For 10 point defects in crystals that contain zirconium I calculated the density of states near the Fermi level and distance to the site's neighbours with PBEsol, using the unnamed plane-wave code, and collected the results in the table below.

```
crystal,crystal structure,defect,DOS within 0.4 eV of the Fermi level (states/eV per atom),mean distance to neighbours (Å)
ZrReSi,P-62m,"Hf-doped, cell of 27 atoms",0.27,2.8473
ZrTe,WC type,"Ti-doped, cell of 36 atoms",0.27,2.8363
ZrTi3Si8,Amm2,"Ge-doped, cell of 36 atoms",0.29,2.6223
Zr3HfNb2N6,P-6m2,16.7% Sn,0.32,2.7808
ZrHfTiN3,P3m1,25% Sc,0.33,2.2357
Zr2W2C3,R3m,"B-doped, cell of 28 atoms",0.36,2.2691
ZrNbN2,P-6m2,"O-doped, cell of 36 atoms",0.37,2.2676
ZrAg,P4/nmm,"Pd-doped, cell of 32 atoms",0.54,3.0757
Zr3Nb2Ga3,P6_3/mcm,"Cd-doped, cell of 32 atoms",0.70,2.9156
Zr2Rh,I4/mcm,"Au-doped, cell of 24 atoms",1.22,2.8266
```

For these crystals, knowing the density of states near the Fermi level doesn't tell you much about the distance to the site's neighbours.